Calculated Debye temperature, Poisson's ratio, formation energy and longitudinal speed of sound for crystals of space group Immm that contain palladium

This brief collects calculated values of Debye temperature, Poisson's ratio, formation energy and longitudinal speed of sound for 6 crystals of space group Immm that contain palladium. All calculations were done with MACE-MPA-0 in MACE 0.3.16.

```
crystal    elastic Debye temperature (K)  Poisson's ratio  formation energy (eV/atom)  longitudinal speed of sound (km/s)
PdRh2                              390.8             0.30                        0.08                                 5.4
CoPd2Si6                           258.1             0.44                       -0.28                                 5.6
MnFeNi5Pd                          471.6             0.29                       -0.08                                 6.0
Fe3Pd                              381.0             0.33                        0.05                                 5.3
Ni2Pd                              390.1             0.32                        0.04                                 5.3
Ni5Pd2                             407.5             0.32                        0.04                                 5.5
```

In most cases, a crystal whose formation energy is higher has a lower longitudinal speed of sound. The trend does not hold for PdRh2 and Ni2Pd. Although PdRh2 has a higher formation energy (0.08 eV/atom versus 0.04 eV/atom), its longitudinal speed of sound is higher, at 5.4 km/s compared with 5.3 km/s. The formation energy is highest for PdRh2 and lowest for CoPd2Si6, with values of 0.08 eV/atom and -0.28 eV/atom.